### Elastic constant C13 and band gap calculated for crystals that contain tin

The 9 crystals that contain tin in the table below were treated with PBEsol in GPAW 26.7.0, and their calculated elastic constant C13 and band gap are listed.

| crystal | C13 (GPa) | band gap (eV) |
|---|---|---|
| ZrSnSe4 (I-4) | 14.82 | 0.82 |
| CdSnO2 (I4mm) | 54.72 | 0.68 |
| SnPbTe2 (R-3m) | 35.25 | 0.20 |
| CsSnBrCl2 (P4/mmm) | 8.20 | 0.24 |
| Si7Sn (I-42m) | 58.28 | 0.34 |
| Ge3Sn (P-6m2) | 27.62 | 0.00 |
| Si2Ge2SnC (P3m1) | 39.89 | 0.00 |
| Zn2GeSnP4 (I-4) | 58.21 | 1.01 |
| KSnAs (P6_3mc) | 15.77 | 0.42 |

At 58.28 GPa, the elastic constant C13 of Si7Sn is the highest in the set. The lowest value, 8.20 GPa, belongs to CsSnBrCl2. No clear relationship between the band gap and the elastic constant C13 is apparent in this table.